I calculated the density of states near the Fermi level and Fermi velocity of 6 crystals of space group Cmmm that contain molybdenum with HSE06. The program used was VASP 6.6.1. The results are collected in the table. The crystal structures had been relaxed with r2SCAN before these calculations. The mean atomic mass is not a calculated result. It follows directly from the chemical formula.

```
crystal  DOS within 0.2 eV of the Fermi level (states/eV per atom)  mean Fermi velocity (×10⁵ m/s)  mean atomic mass (u)
WMo                                                            0.4                            9.88                 139.9
TaMo                                                           0.6                            8.08                 138.4
NbMo                                                           0.5                            8.75                  94.4
VMo                                                            0.7                            6.99                  73.4
TiMo                                                           0.8                            5.84                  71.9
AlMo                                                           0.4                            9.59                  61.5
```

The highest Fermi velocity in the table belongs to WMo (9.88 ×10⁵ m/s). The lowest Fermi velocity belongs to TiMo (5.84 ×10⁵ m/s). Most crystals with a higher Fermi velocity show a lower density of states near the Fermi level. This does not have to hold for every pair. One element changes down its group in the series VMo 6.99 ×10⁵ m/s, NbMo 8.75 ×10⁵ m/s, TaMo 8.08 ×10⁵ m/s. The Fermi velocity neither increases nor decreases all the way.